We begin with a table of 8 crystals that contain lead, giving the net spin moment per atom and mean nearest-neighbour distance of each as calculated with PBEsol in the program VASP.

| crystal | net moment per atom (μB) | mean nearest-neighbour distance (Å) |
|---|---|---|
| TaRuPb2O6 (Pmm2) | 0.10 | 2.0839 |
| TaFePb2O6 (C2/m) | 0.50 | 2.1102 |
| RuPbO4 (Cmmm) | 0.00 | 2.0022 |
| Y2MnNiPb2 (P-4m2) | 0.72 | 2.8353 |
| VPb3 (Pm-3n) | 0.80 | 3.0409 |
| Zr2Ni3Pb2O8 (I4/mmm) | 0.02 | 2.0274 |
| Cr2SnPbO8 (Immm) | 0.33 | 1.9415 |
| MoPbSeO3 (Amm2) | 0.03 | 2.0856 |

Looking down the mean nearest-neighbour distance column, the values run from 1.9415 Å for Cr2SnPbO8 up to 3.0409 Å for VPb3. Crystals with a larger net spin moment per atom tend, on the whole, to have a larger mean nearest-neighbour distance as well. This does not hold for every pair. Although the net spin moment per atom of Cr2SnPbO8 (0.33 μB) is larger than that of Zr2Ni3Pb2O8 (0.02 μB), the mean nearest-neighbour distance of Cr2SnPbO8 is smaller: 1.9415 Å against 2.0274 Å.